# Computed volumes per atom of crystals of space group P6_3/mmc that contain osmium

Below you will find volumes per atom of 7 crystals of space group P6_3/mmc that contain osmium. The numbers come from PBE calculations run in VASP. Mean atomic mass is listed for reference only. It comes from the formula, not from the calculations.

| crystal | mean atomic mass (u) | volume per atom (Å³) |
|---|---|---|
| La2Co3Os | 107.47 | 17.22 |
| Hf3Ti6CoOs4 | 117.32 | 17.17 |
| YAlOs3Si | 119.11 | 16.79 |
| ScOs2 | 141.81 | 16.75 |
| ZrOs2 | 157.23 | 16.94 |
| GaOs3 | 160.10 | 14.45 |
| HfVOs4 | 165.06 | 16.13 |

In most cases a higher mean atomic mass goes along with a smaller volume per atom. Compare ZrOs2 with YAlOs3Si: ZrOs2 has the higher mean atomic mass, 157.23 u against 119.11 u, and still its volume per atom is larger, 16.94 Å³ against 16.79 Å³. For volume per atom, the range runs from 14.45 Å³ for GaOs3 up to 17.22 Å³ for La2Co3Os.